### Calculated Young's modulus, Debye temperature and minimum direct gap for crystals that contain germanium

The following table covers 18 crystals that contain germanium. It shows their calculated Young's modulus, Debye temperature and minimum direct gap, obtained with PBEsol in the unnamed code. Unlike the other columns, the mean atomic mass was not computed. It is simply read off from the formula.

| crystal | structure | Young's modulus (GPa) | mean atomic mass (u) | elastic Debye temperature (K) | minimum direct gap (eV) |
|---|---|---|---|---|---|
| ZrGeO4 | P4/nbm | 207 | 37.98 | 543 | 3.6 |
| SiGe5N8 | R-3m | 431 | 35.95 | 830 | 2.1 |
| ZrHfSiGeO8 | I-4 | 259 | 41.54 | 584 | 4.5 |
| HfGe5N8 | R-3m | 337 | 46.69 | 648 | 0.9 |
| Ge2N2O | Cmc2_1 | 143 | 37.85 | 497 | 2.9 |
| Ru2SiGe | P2_1 | 259 | 75.71 | 457 | 0.3 |
| Si7Ge | Pm | 146 | 33.65 | 562 | 0.3 |
| SiGe | C2/m | 138 | 50.36 | 451 | 0.8 |
| SiGeO4 | F-43m | 110 | 27.45 | 515 | 4.2 |
| Ge3C5 | P-43m | 429 | 34.74 | 857 | 1.6 |
| TiZn2GeO6 | R3 | 248 | 34.73 | 627 | 2.9 |
| Si3Ge11 | R3m | 127 | 63.08 | 391 | 0.3 |
| Mg4Si2GeSnN8 | P1 | 214 | 28.55 | 668 | 2.9 |
| Mg3ZnGe2O8 | R-3m | 233 | 29.40 | 667 | 2.3 |
| GeC | wurtzite | 361 | 42.32 | 732 | 2.9 |
| Si2Ge3Sn | Imm2 | 116 | 65.46 | 367 | 0.5 |
| Ge2SnN4 | Imma | 339 | 45.71 | 664 | 0.7 |
| SiGe6O8 | F-43m | 57 | 39.46 | 308 | 2.5 |

SiGe5N8 has the highest Young's modulus in the table, 431 GPa. At the other end, SiGe6O8 has the lowest Young's modulus, 57 GPa. Sorting the rows by Debye temperature reveals a pattern. Crystals whose Debye temperature is higher tend to have a Young's modulus that is higher, though not in every case. The tendency does not hold everywhere. Take Si7Ge and Ru2SiGe. The Debye temperature of Si7Ge is 562 K and that of Ru2SiGe is 457 K, so Si7Ge has the higher Debye temperature. Even so, the Young's modulus of Si7Ge is lower than that of Ru2SiGe, 146 GPa compared with 259 GPa. For the Young's modulus, a mean of 186 GPa holds for the 10 crystals that contain silicon, and a mean of 287 GPa for the others.